### Calculated outward shift of the neighbours and gap between filled and empty levels across point defects in crystals that contain manganese

For 8 point defects in crystals that contain manganese, the table gives the outward shift of the neighbours and gap between filled and empty levels that VASP yields at the PBEsol level.

```
crystal,crystal structure,defect,mean outward shift of neighbours (Å),gap between filled and empty levels (eV)
MnCd4S5,R3m,"S vacancy (site 1 of 5), cell of 29 atoms",-0.4,0.388
NaMnO2,P-1,"Na vacancy, cell of 23 atoms",0.2,0.575
Ti2MnSnO6,R3,"Mn vacancy, cell of 39 atoms",0.2,0.889
MgMnO2,C2/m,"Mn-on-Mg antisite, cell of 32 atoms",0.1,0.935
MnCr2O4,I4_1md,"O vacancy (site 2 of 2), cell of 27 atoms",-0.1,0.721
Sr2TiMnO6,Fm-3m,"Ti vacancy, cell of 39 atoms",0.1,0.000
RbMnSb,P4/nmm,"Rb vacancy, −1.5% biaxial strain in the (001) plane, cell of 23 atoms",0.0,0.000
MgMn3Te4,P-4m2,"Mn-on-Mg antisite, cell of 32 atoms",-0.1,1.101
```

For the 5 crystals that contain oxygen, the mean outward shift of the neighbours is 0.1 Å, while the remaining crystals average -0.2 Å. In this table, the gap between filled and empty levels and the outward shift of the neighbours show no clear relation.